# Mean nearest-neighbour distance, minimum direct gap, ionisation energy and surface energy of films with (11-20) faces that contain phosphorus

We calculate the mean nearest-neighbour distance, minimum direct gap, ionisation energy and surface energy of 11 films with (11-20) faces that contain phosphorus. We use r2SCAN and run the calculations in the unnamed plane-wave code. The table below shows the results.

```
crystal,crystal structure,film,mean nearest-neighbour distance (Å),minimum direct gap (eV),ionisation energy (eV),surface energy (J/m²)
Cs4CdAsP(11-20),R3m,9.3 Å,3.0658,0.7,2.5,0.242
K4ZnP2(11-20),R-3m,14.2 Å,2.7793,0.8,2.8,0.349
Sr2Au2AsP(11-20),P-6m2,4.4 Å,2.6391,1.0,3.7,0.832
In5Sb2AsP2(11-20),R3m,6.5 Å,2.6279,0.9,5.1,0.528
InHgPSe(11-20),R3m,10.5 Å,2.5250,1.1,5.5,0.434
Ga2In3As3P2(11-20),R3m,8.2 Å,2.4666,1.5,5.3,0.593
Al2GaP3(11-20),P3m1,5.8 Å,2.3346,0.9,5.8,1.059
GaAlP2(11-20),P3m1,5.7 Å,2.3260,1.6,6.0,0.937
In2PN(11-20),P3m1,9.7 Å,2.2248,0.5,5.2,0.456
Al3GaP2N2(11-20),P3m1,5.2 Å,2.0237,1.8,5.6,0.827
Ga2PN(11-20),P3m1,7.0 Å,1.9961,1.4,5.5,0.407
```

Crystals with a higher ionisation energy mostly have a larger minimum direct gap as well. An exception is Al2GaP3(11-20) against Ga2In3As3P2(11-20). Its ionisation energy is higher (5.8 eV against 5.3 eV), yet its minimum direct gap is smaller (0.9 eV against 1.5 eV). We see the same break with In2PN(11-20) and K4ZnP2(11-20). For In2PN(11-20), the ionisation energy is 5.2 eV and the minimum direct gap is 0.5 eV. For K4ZnP2(11-20), the ionisation energy is 2.8 eV and the minimum direct gap is 0.8 eV. So In2PN(11-20) has the higher ionisation energy, yet its minimum direct gap is smaller. A similar ionisation energy does not mean a similar minimum direct gap. InHgPSe(11-20) has 5.5 eV and Al3GaP2N2(11-20) has 5.6 eV, but the minimum direct gap is 1.1 eV for InHgPSe(11-20) and 1.8 eV for Al3GaP2N2(11-20).